Calculations with SevenNet-0 in SevenNet gave the mean nearest-neighbour distance, density, Young's modulus and elastic constant C33 of the 7 crystals of space group P4mm listed here.

| crystal | mean nearest-neighbour distance (Å) | density (g/cm³) | Young's modulus (GPa) | C33 (GPa) |
|---|---|---|---|---|
| Sr2ZrPbO6 | 2.209 | 6.1 | 96.27 | 123 |
| TiAlCoCu | 2.518 | 6.2 | 104.86 | 141 |
| TiNbCr2C2 | 1.952 | 6.8 | 211.93 | 418 |
| Fe2Co3Ni3 | 2.479 | 8.7 | 120.71 | 175 |
| ZrHfNi6B | 2.306 | 9.4 | 128.96 | 230 |
| Li2Pt4BiAsO8 | 1.993 | 9.5 | 63.42 | 81 |
| ZrHfIr6B | 2.386 | 17.7 | 179.43 | 356 |

Without exception, the crystals stood in the same order by Young's modulus as by elastic constant C33.